The electron affinity, ionisation energy and band gap of 9 films that contain indium are listed below. They were computed with CP2K, using PBE+D3(BJ). All structures had first been relaxed with PBE.

```
crystal             crystal structure   film  electron affinity (eV)  ionisation energy (eV)  band gap (eV)
Al3In2Sb4As(11-20)                R3m  6.7 Å                    4.62                     4.9          0.262
Al2InAs2P(100)                   Imm2  4.1 Å                    3.74                     5.7          1.939
InP(110)                  zinc blende  4.2 Å                    3.61                     5.5          1.851
CuInS2(11-20)                    P3m1  3.9 Å                    4.10                     5.2          1.078
GaInAsN(11-20)                   P3m1  7.6 Å                    4.58                     5.1          0.525
In2BSb2P(11-20)                  P3m1  4.2 Å                    3.83                     5.0          1.176
Al2Ga2InAs5(010)                   Cm  6.2 Å                    4.72                     5.1          0.410
Ga4InSb2As3(010)                 Imm2  8.5 Å                    4.14                     4.5          0.361
In2O3(0001)                      R-3c  9.8 Å                    5.17                     6.5          1.316
```

Of all crystals in the table, Al2InAs2P(100) has the largest band gap, at 1.939 eV. The smallest band gap belongs to Al3In2Sb4As(11-20), at 0.262 eV. As a tendency, the band gap is larger in crystals whose ionisation energy is higher. This does not hold for every pair. Compare GaInAsN(11-20) with In2BSb2P(11-20). The ionisation energy is higher for GaInAsN(11-20) (5.1 eV) than for In2BSb2P(11-20) (5.0 eV). Still, the band gap of GaInAsN(11-20) is smaller, at 0.525 eV against 1.176 eV. The mean band gap is 1.655 eV for the 3 crystals that contain phosphorus. It is 0.659 eV for the remaining crystals.